The values in the following table are maximum gap near the Fermi level, distance to the site's neighbours, change in volume per atom and maximum atomic spin moment for 8 bromine-doped crystals that contain sulfur, all computed with r2SCAN in the unnamed plane-wave code.

```
crystal,crystal structure,defect,max. gap near the Fermi level (eV),mean distance to neighbours (Å),change in volume (%),max. spin moment of an atom (μB)
CuBS2,I-42d,"Br-doped, cell of 32 atoms",0.86,2.260,2.538,0.2
Cu2AgPS4,Pmn2_1,"Br-doped, cell of 32 atoms",0.81,2.647,2.846,0.2
CdCu2GeS4,Pmn2_1,"Br-doped, cell of 32 atoms",0.21,2.661,2.429,0.2
GeSnSeS3,P1,"Br-doped, cell of 36 atoms",0.79,2.732,2.203,0.2
NaCrS2,R-3m,"Br-doped, cell of 28 atoms",1.36,2.741,2.316,3.0
GeS2,Fdd2,"Br-doped, cell of 36 atoms",0.96,2.760,-4.290,0.2
CsCrS2,R-3m,"Br-doped, cell of 28 atoms",1.31,2.762,2.565,3.1
Mg4TeS3,Pm,"Br-doped, cell of 32 atoms",1.51,2.783,-0.807,0.1
```

On the whole, the maximum gap near the Fermi level rises with the distance to the site's neighbours: where the distance to the site's neighbours is larger, the maximum gap near the Fermi level is mostly larger too. The tendency does not hold for Br-doped CdCu2GeS4 and Br-doped CuBS2. Although Br-doped CdCu2GeS4 has the larger distance to the site's neighbours, 2.661 Å compared with 2.260 Å, its maximum gap near the Fermi level of 0.21 eV is smaller than the 0.86 eV of Br-doped CuBS2. For the 3 entries that contain copper, the mean maximum gap near the Fermi level is 0.63 eV. The remaining entries give 1.19 eV.